Calculated minimum direct gap, lattice parameter a and density of crystals of space group P-6m2

The table below lists the minimum direct gap, lattice parameter a and density of 10 crystals of space group P-6m2, as I calculated them with AM05 in SIESTA. The mean atomic mass is listed for reference and follows from the formula alone.

```
crystal	minimum direct gap (eV)	a (Å)	mean atomic mass (u)	density (g/cm³)
La2ScAlO6	3.4	3.749	44.6	5.191
Y2ScAlO6	3.1	3.527	34.6	4.545
BaSrO2	2.9	3.659	64.2	5.755
ScAlIn2O6	2.3	3.381	39.8	5.480
Li6AsP	1.9	4.314	18.4	1.976
YHSe	1.8	3.809	56.3	5.769
Ca2SbBr	1.7	5.328	70.5	3.136
ScAlBi2O6	1.6	3.602	58.6	6.989
Ba3BiP	0.7	5.307	130.4	4.518
Ca3BiP	0.3	4.812	72.0	3.334
```

Where the minimum direct gap is larger, the mean atomic mass tends to be lower. I note La2ScAlO6 and Li6AsP as one departure from the rule. The minimum direct gap of La2ScAlO6 (3.4 eV) is larger than that of Li6AsP (1.9 eV), and still its mean atomic mass, 44.6 u, is higher than 18.4 u. Separating out the 3 crystals that contain bismuth gives a mean minimum direct gap of 0.9 eV for them and 2.4 eV for the rest.

These results say nothing about whether each crystal can be made. Some of the crystals have so far been described only on paper.